Crystals that contain chlorine: formation energy and volume per atom

Below you'll find formation energy and volume per atom for 7 crystals that contain chlorine. These are calculated values (SevenNet-l3i5+D3(BJ), run in SevenNet).

| crystal | formation energy (eV/atom) | volume per atom (Å³) |
|---|---|---|
| BaSrIClF2 (Pm) | -3.247 | 25.1 |
| Rb2KAsCl3F3 (Fmm2) | -2.114 | 25.1 |
| YTaBr7Cl (P1) | -1.517 | 32.1 |
| Cd2BrCl3 (Fmm2) | -1.081 | 29.8 |
| SnCl4 (P2/c) | -1.055 | 27.3 |
| Cd2I3Cl (R-3m) | -0.932 | 33.6 |
| BiTeCl (P6_3mc) | -0.644 | 32.3 |

At the top end for formation energy is BiTeCl with -0.644 eV/atom. At the bottom is BaSrIClF2 with -3.247 eV/atom. There is a general tendency for the volume per atom to be larger where the formation energy is higher, with some exceptions. SnCl4 doesn't fit that tendency. Its formation energy is higher than that of YTaBr7Cl (-1.055 eV/atom against -1.517 eV/atom), yet its volume per atom is smaller (27.3 Å³ against 32.1 Å³).